### Results for crystals of space group Cmmm that contain chlorine: effective hole mass, maximum zone-centre phonon frequency without LO shift and band gap

For 6 crystals of space group Cmmm that contain chlorine, the effective hole mass, maximum zone-centre phonon frequency without LO shift and band gap were calculated with PBEsol in VASP. The values are collected in the following table.

```
crystal    hole mass (mₑ)  max. phonon at Γ, no LO shift (cm⁻¹)  band gap (eV)
SnBrCl               0.62                                210.21          1.401
CaBrCl               1.97                                230.67          4.711
PbBrCl               0.99                                218.42          2.477
TlBiCl4              0.62                                253.69          1.541
Cs5Br2Cl3            1.22                                135.19          4.689
SrBrCl               2.53                                217.66          4.761
```

The band gap ranges from 1.401 eV for SnBrCl to 4.761 eV for SrBrCl. The table shows a tendency for the band gap to be larger in crystals whose effective hole mass is larger.

The band gaps from PBEsol usually underestimate the measured ones.